# Calculated maximum atomic spin moment, band gap and surface energy of films with (11-20) faces

We report the maximum atomic spin moment, band gap and surface energy of 6 films with (11-20) faces, calculated at the PBE level with SIESTA 5.4.2.

```
crystal         crystal structure   film  max. spin moment of an atom (μB)  band gap (eV)  surface energy (J/m²)
FeCo(11-20)                  R-3m  5.1 Å                             3.070           0.00                   2.72
CrSb(11-20)             NiAs type  6.0 Å                             3.801           0.00                   1.11
Co2Ir(11-20)            CdI2 type  5.3 Å                             1.948           0.00                   2.80
NiAs2O6(11-20)              P-31m  4.9 Å                             1.567           0.69                   0.97
NiPd(11-20)                  R-3m  8.1 Å                             0.956           0.00                   1.89
CoRh(11-20)                  R-3m  5.3 Å                             2.086           0.00                   2.39
```

The surface energy ranges from 0.97 J/m² for NiAs2O6(11-20) to 2.80 J/m² for Co2Ir(11-20). As a general tendency, the surface energy is lower in crystals whose band gap is larger. The 3 crystals that contain cobalt have a mean surface energy of 2.64 J/m², compared with 1.32 J/m² for the rest.